## Crystals that contain tellurium: elastic constant C13 and bulk modulus

The following table gives calculated values of elastic constant C13 and bulk modulus for 6 crystals that contain tellurium. All calculations used PBE and were run in the unnamed plane-wave code.

```
crystal              C13 (GPa)  bulk modulus (GPa)
Zr12MnNiTe4 (P-62m)         77              113.85
Cd3TeS2 (I-4m2)             40               46.00
MgZnTe2 (P4/mmm)            32               48.90
Zn3Be2Te3Se2 (R3m)          28               52.15
Cd2TeSe (R3m)               26               39.05
TiZnTeC (R3m)               23               45.38
```

A higher bulk modulus mostly goes with a higher elastic constant C13 in this table. The trend does not hold for every pair. Zn3Be2Te3Se2 has the higher bulk modulus (52.15 GPa against 46.00 GPa), yet its elastic constant C13 is lower than that of Cd3TeS2 (28 GPa against 40 GPa).